# Point defects in crystals that contain lutetium, calculated change in volume per atom, maximum gap near the Fermi level and distance to the site's neighbours

The table lists change in volume per atom, maximum gap near the Fermi level and distance to the site's neighbours for 10 point defects in crystals that contain lutetium, calculated with r2SCAN in the unnamed code.

```
crystal    crystal structure                      defect  change in volume (%)  max. gap near the Fermi level (eV)  mean distance to neighbours (Å)
LuGaO3                P6_3cm  Ti-doped, cell of 30 atoms                 -2.07                                 3.4                           2.1688
LuTlSe2                 R-3m                     7.14% P                 -1.36                                 1.2                           2.7554
LuTa2InO8                 P2  Hf-doped, cell of 48 atoms                 -0.26                                 4.1                           2.1065
LuAsO4              I4_1/amd  Ge-doped, cell of 48 atoms                  0.41                                 4.5                           1.7468
LuYTa2O8                  C2                     6.25% N                  0.73                                 2.8                           1.9927
LuAlGa2O6                 R3  Zn-doped, cell of 40 atoms                  1.64                                 3.7                           2.0540
NaLuS2                  R-3m   K-doped, cell of 28 atoms                  2.52                                 2.7                           2.9881
Lu4S5O                    C2                      20% As                  2.65                                 0.9                           2.8651
LuScAl2O6              P-3m1  Cl-doped, cell of 30 atoms                  4.41                                 4.3                           2.1880
LuYGa2O6                Imm2                    16.7% Cl                 23.08                                 2.6                           2.6171
```

Maximum gap near the Fermi level ranges from 0.9 eV for Lu4S5O with 20% As to 4.5 eV for Ge-doped LuAsO4. The maximum gap near the Fermi level is mostly smaller where the distance to the site's neighbours is larger. Compare Cl-doped LuScAl2O6 with LuYTa2O8 with 6.25% N. With 2.1880 Å, Cl-doped LuScAl2O6 has the larger distance to the site's neighbours (against 1.9927 Å), yet its maximum gap near the Fermi level of 4.3 eV is larger than the 2.8 eV of LuYTa2O8 with 6.25% N.